Computed bulk modulus and Young's modulus of crystals of space group Pmm2

This table lists bulk modulus and Young's modulus for 16 crystals of space group Pmm2. All values were calculated with PET-OMat-S in UPET.

```
crystal	bulk modulus (GPa)	Young's modulus (GPa)
Ta3NbN4	337.0	539.06
Ru12WMo3	251.3	284.86
Co2NiMo	196.0	242.76
MnCo2Ni	126.8	208.49
NbPtIrMo5	243.7	204.34
NiCuAuPt	171.9	152.69
CoPtSiGe	173.5	150.10
Ni2SiGe	151.3	129.46
AlIn5P6	62.0	85.09
GaInAsP	59.1	84.58
Si2SnC	90.2	75.44
Y2Zn4CoPb4	57.8	62.60
ZnCdSeS	54.4	59.34
Cu3TeSe	68.5	57.46
Cu3SbTe4	47.7	25.79
In2Au2SbAs2P	48.8	16.85
```

Where the bulk modulus is higher, the Young's modulus is usually higher too. Compare CoPtSiGe with MnCo2Ni. The bulk modulus of CoPtSiGe, 173.5 GPa, is higher than the 126.8 GPa of MnCo2Ni. The Young's modulus of CoPtSiGe, 150.10 GPa, is lower than the 208.49 GPa of MnCo2Ni. This goes against the tendency. The bulk modulus ranges from 47.7 GPa for Cu3SbTe4 to 337.0 GPa for Ta3NbN4.

Some crystals in this set exist only on paper. Calculations of this kind cannot tell which ones can be made.